## Results for sheets that contain chlorine: band gap and mean nearest-neighbour distance

Each row gives band gap and mean nearest-neighbour distance for one of 9 sheets that contain chlorine. The values come from r2SCAN+D3(BJ) calculations in VASP.

| crystal | form | band gap (eV) | mean nearest-neighbour distance (Å) |
|---|---|---|---|
| BeCl2 | single layer | 6.6 | 2.25 |
| CaMg2Cl6 | 2 layers | 6.0 | 2.52 |
| CdCl2 | parallel, Cl over Cl | 4.5 | 2.64 |
| ScAlCl6 | 2 layers | 4.3 | 2.35 |
| BiClO | single layer | 3.2 | 2.56 |
| SbAsI3Cl3 | single layer | 3.2 | 2.50 |
| ZnGeCl6 | 2 layers | 3.0 | 2.32 |
| AgBiCl2O | single layer | 1.4 | 2.42 |
| TiCl3 | 2 layers | 0.6 | 2.42 |

CdCl2 has the largest mean nearest-neighbour distance in the table, at 2.64 Å. BeCl2 has the smallest, at 2.25 Å. The band gap does not follow the mean nearest-neighbour distance in any clear way in these data.